Listed below are 13 films with (0001) faces with their mean nearest-neighbour distance, work function and density of states near the Fermi level, all calculated with PBEsol using Quantum ESPRESSO.

```json
[
  {"crystal": "VAlO3(0001)", "crystal structure": "R-3", "film": "9.1 Å", "mean nearest-neighbour distance (Å)": 1.87, "work function (eV)": 3.5, "DOS within 0.2 eV of the Fermi level (states/eV per atom)": 0.75},
  {"crystal": "Ge(0001)", "crystal structure": "P6_3/mmc", "film": "7.4 Å", "mean nearest-neighbour distance (Å)": 2.77, "work function (eV)": 3.8, "DOS within 0.2 eV of the Fermi level (states/eV per atom)": 0.48},
  {"crystal": "Pb(0001)", "crystal structure": "hcp", "film": "17.5 Å", "mean nearest-neighbour distance (Å)": 3.41, "work function (eV)": 3.9, "DOS within 0.2 eV of the Fermi level (states/eV per atom)": 0.50},
  {"crystal": "InBi(0001)", "crystal structure": "–", "film": "8 Å, In at the surface", "mean nearest-neighbour distance (Å)": 2.94, "work function (eV)": 3.9, "DOS within 0.2 eV of the Fermi level (states/eV per atom)": 0.54},
  {"crystal": "CrSn2(0001)", "crystal structure": "P6_422", "film": "9.9 Å", "mean nearest-neighbour distance (Å)": 2.80, "work function (eV)": 4.2, "DOS within 0.2 eV of the Fermi level (states/eV per atom)": 0.80},
  {"crystal": "TaSi2(0001)", "crystal structure": "P6_222", "film": "10.9 Å", "mean nearest-neighbour distance (Å)": 2.57, "work function (eV)": 4.2, "DOS within 0.2 eV of the Fermi level (states/eV per atom)": 0.71},
  {"crystal": "Nb3Te4(0001)", "crystal structure": "P6_3/m", "film": "3.6 Å", "mean nearest-neighbour distance (Å)": 2.72, "work function (eV)": 4.3, "DOS within 0.2 eV of the Fermi level (states/eV per atom)": 0.57},
  {"crystal": "Al3Cu2(0001)", "crystal structure": "P-3m1", "film": "5.0 Å", "mean nearest-neighbour distance (Å)": 2.49, "work function (eV)": 4.3, "DOS within 0.2 eV of the Fermi level (states/eV per atom)": 0.35},
  {"crystal": "Ag(0001)", "crystal structure": "hcp", "film": "7.1 Å", "mean nearest-neighbour distance (Å)": 2.85, "work function (eV)": 4.6, "DOS within 0.2 eV of the Fermi level (states/eV per atom)": 0.30},
  {"crystal": "V3S4(0001)", "crystal structure": "P6_3/m", "film": "8.0 Å", "mean nearest-neighbour distance (Å)": 2.26, "work function (eV)": 4.7, "DOS within 0.2 eV of the Fermi level (states/eV per atom)": 0.88},
  {"crystal": "Co(0001)", "crystal structure": "hcp", "film": "15.9 Å", "mean nearest-neighbour distance (Å)": 2.41, "work function (eV)": 5.2, "DOS within 0.2 eV of the Fermi level (states/eV per atom)": 0.83},
  {"crystal": "PdRh(0001)", "crystal structure": "–", "film": "9 Å, Pd at the surface", "mean nearest-neighbour distance (Å)": 2.66, "work function (eV)": 5.2, "DOS within 0.2 eV of the Fermi level (states/eV per atom)": 1.62},
  {"crystal": "Au(0001)", "crystal structure": "P6_3/mmc", "film": "4.8 Å", "mean nearest-neighbour distance (Å)": 2.87, "work function (eV)": 5.6, "DOS within 0.2 eV of the Fermi level (states/eV per atom)": 0.31}
]
```

Sorting by the density of states near the Fermi level gives no clear order in the work function. Among these crystals, the work function is largest for Au(0001) (5.6 eV) and smallest for VAlO3(0001) (3.5 eV).